Band gap and ionisation energy of films that contain scandium

The table lists the band gap and ionisation energy of 6 films that contain scandium, calculated with PBEsol in Quantum ESPRESSO 7.5.

\begin{tabular}{lrrrr}
\hline
crystal & crystal structure & film & band gap (eV) & ionisation energy (eV) \\
\hline
ScIn2N3(110) & – & 11 Å, Sc at the surface & 0.65 & 3.529 \\
ScAl3O6(100) & – & 12 Å, Sc at the surface & 4.51 & 6.606 \\
Sc2GaN3(010) & Immm & 6.7 Å & 0.92 & 4.111 \\
ScGaO3(001) & Pnma & 7.5 Å & 2.91 & 6.602 \\
ScGaIn2N4(11-20) & – & 7 Å, Ga at the surface & 1.38 & 5.748 \\
Y2Sc2InN5(110) & I4mm & 9.4 Å & 0.85 & 3.467 \\
\hline
\end{tabular}

The band gap is largest for ScAl3O6(100) and smallest for ScIn2N3(110). Crystals with a larger band gap tend to have a higher ionisation energy as well.

Y2Sc2InN5(110) and ScIn2N3(110) run against this tendency. Y2Sc2InN5(110) has the larger band gap of the two (0.85 eV against 0.65 eV), yet its ionisation energy is lower (3.467 eV against 3.529 eV). The 3 crystals that contain indium have a mean band gap of 0.96 eV, compared with 2.78 eV for the others.